Calculated distance to the site's neighbours and change in volume per atom of point defects in crystals that contain silicon

Values: distance to the site's neighbours and change in volume per atom of 16 point defects in crystals that contain silicon, obtained from TPSS calculations run in VASP.

| crystal | crystal structure | defect | mean distance to neighbours (Å) | change in volume (%) |
|---|---|---|---|---|
| Si8Ge7C | Amm2 | 14.3% As | 2.41 | -0.399 |
| WMoSi2Ge2 | P4mm | 25% Ga | 2.68 | -0.051 |
| Si2GeSnO8 | Immm | Ta-doped, cell of 48 atoms | 2.00 | 0.260 |
| SiGe5Sn2 | P3m1 | 25% Sb | 2.69 | 1.027 |
| Cr3Si | Pm-3n | 25% As | 2.53 | 1.091 |
| W5Si8Ge2 | I4mm | 20% Nb | 2.69 | 1.382 |
| Si | diamond | Bi-doped, cell of 32 atoms | 2.66 | 2.067 |
| BaSi2 | P4_132 | Sb-doped, cell of 24 atoms | 2.74 | 3.141 |
| Si5Ge3 | R3m | 20% As | 2.46 | 3.288 |
| NiSi2 | I4/mmm | Al-doped, −0.75% biaxial strain in the (001) plane, cell of 24 atoms | 2.46 | 3.480 |
| WMoSi3Ge | P4mm | 16.7% In, +0.75% biaxial strain in the (001) plane | 2.73 | 3.651 |
| Ti2SiGe | Pmma | 25% Sb | 2.74 | 3.744 |
| Si6GeC5 | Pmm2 | 20% B | 2.03 | 3.826 |
| Fe11Si5 | Pm-3m | 20% Sb | 2.52 | 5.410 |
| HfSiO4 | Cmmm | 12.5% Cl | 2.40 | 11.914 |
| CoSi2 | fluorite | 25% Cd | 2.52 | 13.742 |

These data show no clear trend of distance to the site's neighbours with change in volume per atom. The 9 crystals that contain germanium have a mean change in volume per atom of 1.859 %, the others one of 5.835 %. Of all entries, CoSi2 with 25% Cd has the largest change in volume per atom, at 13.742 %, while Si8Ge7C with 14.3% As has the smallest, at -0.399 %.